Crystals that contain sulfur: calculated band gap, effective electron mass and effective hole mass

Each of the 7 crystals that contain sulfur in the table was calculated with PW91 in GPAW, and the columns give the resulting band gap, effective electron mass and effective hole mass. These calculations start from structures relaxed with another method, PBEsol.

| crystal | structure | band gap (eV) | electron mass (mₑ) | hole mass (mₑ) |
|---|---|---|---|---|
| SrS | rock salt | 2.4 | 0.40 | 0.52 |
| AlGaCdS4 | I-4 | 2.5 | 0.24 | 0.50 |
| Na2Mg2CS | P4mm | 0.7 | 0.18 | 0.96 |
| ZnS | P6_3mc | 2.2 | 0.18 | 0.40 |
| Zn2Cd2SeS3 | Cm | 1.1 | 0.13 | 0.36 |
| BeCd3Se2S2 | P3m1 | 0.9 | 0.13 | 0.35 |
| ZnHgS2 | P3m1 | 0.4 | 0.07 | 0.20 |

Of all entries, AlGaCdS4 has the largest band gap, 2.5 eV, and ZnHgS2 the smallest, 0.4 eV. Crystals with a larger band gap mostly have a larger effective electron mass as well, though not without exception. Compare Zn2Cd2SeS3 and Na2Mg2CS: the band gap is 1.1 eV for Zn2Cd2SeS3 and 0.7 eV for Na2Mg2CS, yet the effective electron mass of Zn2Cd2SeS3, 0.13 mₑ, is smaller than that of Na2Mg2CS, 0.18 mₑ.

Compared with measurement, PW91 usually gives smaller band gaps. The results say nothing about whether all of these crystals can be made, and some of them exist only on paper.